Here we list 7 films with (110) faces together with their density of states near the Fermi level and maximum atomic spin moment. The values are results of LDA calculations that we run in GPAW. We take the structures from an earlier relaxation with PBE.

\begin{tabular}{lrrrr}
\hline
crystal & crystal structure & film & DOS within 0.2 eV of the Fermi level (states/eV per atom) & max. spin moment of an atom (μB) \\
\hline
FeCu3(110) & P4/mmm & 3.6 Å & 0.5 & 2.7 \\
HfGa2Co3(110) & – & 12 Å, Hf at the surface & 0.6 & 0.0 \\
CoGe(110) & CsCl type & 10.4 Å & 0.8 & 0.5 \\
FeCo(110) & – & 8 Å, Fe at the surface & 0.8 & 2.8 \\
FeCo2Si(110) & Heusler & 6.0 Å & 0.9 & 2.8 \\
Co(110) & fcc & 6.2 Å & 1.3 & 1.8 \\
YZr2Cu3(110) & – & 7 Å, Zr at the surface & 1.5 & 0.0 \\
\hline
\end{tabular}

On average, the maximum atomic spin moment comes to 2.8 μB for the 3 crystals that contain iron and to 0.6 μB for the rest. Across the table, density of states near the Fermi level and maximum atomic spin moment vary without a clear pattern between them.